Young's modulus, lattice parameter a, band gap and density of crystals with the zinc-blende structure

We calculated the Young's modulus, lattice parameter a, band gap and density of 7 crystals with the zinc-blende structure. The method was SCAN, and the runs were done in VASP.

```
crystal  Young's modulus (GPa)  a (Å)  band gap (eV)  density (g/cm³)
ZnSe                        79   5.64           1.83            5.339
AlAs                       115   5.67           1.75            3.710
ZnO                        147   4.55           1.06            5.730
SiGe                       152   5.55           0.78            3.920
HgSe                        38   6.15           0.00            7.972
InAs                        68   6.09           0.00            5.582
GaSb                        53   6.13           0.00            5.521
```

Put the Young's modulus next to the lattice parameter a. Where the Young's modulus is higher, the lattice parameter a is mostly smaller. AlAs and ZnSe break the pattern. The Young's modulus of AlAs is higher: 115 GPa against 79 GPa. But its lattice parameter a is larger: 5.67 Å against 5.64 Å. In the table, SiGe has the highest Young's modulus. That value is 152 GPa. At the other end sits HgSe, with 38 GPa.